The table collects optB88-vdW results from SIESTA for the band gap and lattice parameter a of 7 crystals of space group Pm that contain oxygen.

| crystal | band gap (eV) | a (Å) |
|---|---|---|
| Zn2CdCuO4 | 0.000 | 5.4136 |
| MgZn2CdO4 | 0.914 | 5.3653 |
| Zn2CdSnO4 | 1.151 | 5.5622 |
| Zn2CdGeO4 | 1.780 | 5.4532 |
| KLaHfTiO6 | 2.198 | 4.0455 |
| Pb2SeSO6 | 2.785 | 4.5787 |
| Ba2Sc4ZrHfO12 | 3.345 | 5.4554 |

The lattice parameter a ranges from 4.0455 Å for KLaHfTiO6 to 5.5622 Å for Zn2CdSnO4. No consistent trend links the lattice parameter a to the band gap among the crystals listed.